The table lists effective electron mass, formation energy and density for 12 crystals that contain oxygen, calculated with r2SCAN in VASP 6.6.1.

\begin{tabular}{lrrrr}
\hline
crystal & structure & electron mass (mₑ) & formation energy (eV/atom) & density (g/cm³) \\
\hline
Hf2TiNbO8 & I-42m & 2.35 & -3.451 & 8.1 \\
LaLuGa2O6 & I-42m & 0.83 & -2.925 & 8.1 \\
NaBiO2 & I4\_1/amd & 0.28 & -1.454 & 7.5 \\
LaTaSn2O6 & R-3 & 0.50 & -2.505 & 7.1 \\
ZrHfNbAlO8 & I-4 & 1.42 & -3.470 & 6.8 \\
ScTi2AuO6 & I-42m & 0.55 & -2.688 & 6.6 \\
AlInO3 & R32 & 0.29 & -2.518 & 6.0 \\
BaSr3Sn2O8 & Cm & 0.39 & -2.659 & 5.9 \\
Sr2InPO6 & P4/mmm & 0.32 & -2.356 & 5.6 \\
CaSn2O5 & C2/c & 0.32 & -2.163 & 5.3 \\
Mg6ZnO7 & I4/mmm & 0.45 & -2.829 & 4.1 \\
NaP3H2O9 & P-1 & 0.57 & -2.063 & 2.9 \\
\hline
\end{tabular}

- Crystals with a larger effective electron mass tend to have a lower formation energy.
- The tendency does not hold for NaP3H2O9 compared with AlInO3. With effective electron mass values of 0.57 mₑ and 0.29 mₑ, their formation energies are −2.063 eV/atom and −2.518 eV/atom, so the formation energy of NaP3H2O9 is higher.
- Hf2TiNbO8 has the largest effective electron mass, at 2.35 mₑ. NaBiO2 has the smallest, at 0.28 mₑ.